The values in the following table, the volume per atom, Grüneisen parameter, entropy at 298 K and linear thermal expansion coefficient at 300 K of 10 crystals of space group P-43m, were obtained from PBEsol calculations in VASP.

```
crystal      volume per atom (Å³)  Grüneisen parameter at 300 K  entropy at 298 K (J/(K·mol of atoms))  linear thermal expansion at 300 K (×10⁻⁶/K)
Be4Se3S                     16.21                          0.84                                  19.99                                            7
Zn4SO3                      13.44                          0.75                                  24.64                                            5
Zn3BeS4                     17.87                          0.82                                  25.72                                            7
Zn4TeO3                     15.03                          1.06                                  29.33                                            8
Nb4FeRu3Sb4                 18.61                          1.63                                  29.79                                            6
Li4Zn3CdAs4                 17.76                          1.34                                  31.04                                           16
MgCd3Te4                    34.00                          0.48                                  45.33                                            5
ZnCd3Te4                    32.54                          0.63                                  45.85                                            6
BeHg3Te4                    30.98                          0.78                                  46.46                                            7
Cu3AgI4                     27.94                          1.17                                  46.87                                           13
```

Of the crystals in the table, MgCd3Te4 has the largest volume per atom, at 34.00 Å³, while Zn4SO3 has the smallest, at 13.44 Å³. Crystals with a larger volume per atom tend to have a higher entropy at 298 K as well.

Not every pair fits, however. Compared with Cu3AgI4, MgCd3Te4 has the larger volume per atom, 34.00 Å³ against 27.94 Å³, and still its entropy at 298 K of 45.33 J/(K·mol of atoms) is lower than the 46.87 J/(K·mol of atoms) of Cu3AgI4. A mean volume per atom of 28.14 Å³ belongs to the 4 crystals that contain tellurium, and one of 18.64 Å³ to all the others.